# Films with (001) faces: calculated mean nearest-neighbour distance and work function

Calculations with r2SCAN in the unnamed code supply the mean nearest-neighbour distance and work function of 13 films with (001) faces, and the table collects the results.

| crystal | crystal structure | film | mean nearest-neighbour distance (Å) | work function (eV) |
|---|---|---|---|---|
| Ir(001) | fcc | 15.3 Å | 2.68 | 5.623 |
| Ni3Se4(001) | C2/m | 10.5 Å | 2.31 | 5.395 |
| Ni(001) | fcc | 10.6 Å | 2.43 | 4.980 |
| FeCo4Ni4(001) | I4/mmm | 3.5 Å | 2.41 | 4.638 |
| Te(001) | Pm-3m | 9.6 Å | 3.02 | 4.477 |
| Cu3Sn(001) | Pmmn | 9.6 Å | 2.57 | 4.432 |
| Ag(001) | fcc | 4.1 Å | 2.86 | 4.392 |
| Cu4AgAs3S4(001) | – | 11 Å, Ag at the surface | 2.24 | 4.184 |
| ZrTiCu(001) | – | 11 Å, Ti at the surface | 2.70 | 4.010 |
| Zr2Cu(001) | I4/mmm | 11.0 Å | 2.82 | 3.848 |
| Al3Fe4(001) | I4/mmm | 9.8 Å | 2.51 | 3.801 |
| YbTe(001) | rock salt | 9.3 Å | 3.09 | 2.839 |
| HfN(001) | rock salt | 9.0 Å | 2.18 | 2.219 |

Ir(001) stands out with a work function of 5.623 eV, the largest in the table, while the work function of HfN(001), at 2.219 eV, is the smallest. Knowing the mean nearest-neighbour distance of a crystal in this table tells us little about its work function, since the two are not related in any evident way.

The 3 crystals that contain nickel have a mean work function of 5.004 eV, compared with 3.982 eV for the remaining ones. Although Ir(001) and ZrTiCu(001) hardly differ in mean nearest-neighbour distance (2.68 Å and 2.70 Å), they are clearly apart in work function, the values being 5.623 eV for Ir(001) and 4.010 eV for ZrTiCu(001).